The table lists the distance to the site's neighbours and change in volume per atom of 15 point defects in crystals that contain tin, calculated with r2SCAN+D3(BJ) in VASP.

```
crystal     crystal structure                                            defect  mean distance to neighbours (Å)  change in volume (%)
Sn4TeS7                  P3m1                                          6.25% Al                             2.48                 −2.39
Pt3SnSe6S2               P3m1                                          4.17% Cl                             2.56                  0.37
NbSnS4                  P-3m1                        Al-doped, cell of 24 atoms                             2.42                 −4.03
BaSnF4                 P4/nmm                        In-doped, cell of 24 atoms                             2.19                 −0.46
SnSeS                    P3m1                                             20% P                             2.43                 −2.26
Sn2SeS3                  P3m1                                           16.7% I                             3.09                  6.36
SnS2                CdI2 type                        Ta-doped, cell of 27 atoms                             2.48                 −0.46
TiSnSeS3                 P3m1                                          5.56% Bi                             2.95                  0.61
TiSnSe4                  P2/m                        As-doped, cell of 24 atoms                             2.60                  2.96
Sn3Se4S2                P-3m1                                             25% P                             2.50                 −1.29
CuAu2Sn3             P6_3/mmc                                            25% Ga                             2.78                  0.79
ZnSn7O8                  Pmm2                                           6.25% N                             2.17                 −1.42
CdSnSb2                 I-42d  25% In, +0.75% biaxial strain in the (001) plane                             2.81                 −0.20
TiSnS4                  P-3m1                                          6.25% As                             2.58                 −0.43
ZrSnSe4                 P-3m1                        In-doped, cell of 24 atoms                             2.74                 −0.10
```

- In most pairs of crystals, the one with the larger distance to the site's neighbours also has the larger change in volume per atom.
- Sn4TeS7 with 6.25% Al breaks the pattern relative to In-doped BaSnF4. Its distance to the site's neighbours is larger (2.48 Å against 2.19 Å), and still its change in volume per atom is smaller (−2.39 % against −0.46 %).
- CdSnSb2 with 25% In and As-doped TiSnSe4 also break the tendency: CdSnSb2 with 25% In has the larger distance to the site's neighbours (2.81 Å against 2.60 Å), yet its change in volume per atom is smaller than that of As-doped TiSnSe4 (−0.20 % against 2.96 %).
- The distance to the site's neighbours peaks at 3.09 Å for Sn2SeS3 with 16.7% I and bottoms out at 2.17 Å for ZnSn7O8 with 6.25% N.